Here we compare 10 crystals that contain molybdenum in terms of their Poisson's ratio, elastic constant C12 and longitudinal speed of sound. The values were computed with EAM, using LAMMPS 22 Jul 2025.

| crystal | structure | Poisson's ratio | C12 (GPa) | longitudinal speed of sound (km/s) |
|---|---|---|---|---|
| TiPt4Mo | F-43m | 0.37 | 167.78 | 4.2 |
| Ta2Co9Mo | R3m | 0.37 | 191.33 | 4.9 |
| TiPtMo2 | P4_2/mmc | 0.33 | 124.08 | 5.3 |
| TiTaMo | P3m1 | 0.32 | 117.46 | 5.0 |
| Ta2Mo3 | I4/mmm | 0.32 | 172.56 | 5.2 |
| WMo3 | P4/mmm | 0.31 | 220.54 | 6.2 |
| AgMo3 | Pm-3n | 0.30 | 154.05 | 6.4 |
| TiFe2Mo | P4/mmm | 0.30 | 134.88 | 5.9 |
| TiMo3 | Pm-3n | 0.29 | 131.70 | 6.6 |
| W3Mo | P4/mmm | 0.28 | 199.49 | 5.4 |

On the whole, the Poisson's ratio is lower in crystals whose longitudinal speed of sound is higher, although not in every case. One exception is AgMo3: its longitudinal speed of sound of 6.4 km/s is higher than that of W3Mo (5.4 km/s), but its Poisson's ratio, 0.30, is higher than the 0.28 of W3Mo. Of the crystals in the table, TiMo3 has the highest longitudinal speed of sound, at 6.6 km/s, and TiPt4Mo the lowest, at 4.2 km/s. A useful split is between the 3 crystals that contain tantalum and the others. The mean longitudinal speed of sound is 5.0 km/s for the former and 5.7 km/s for the latter.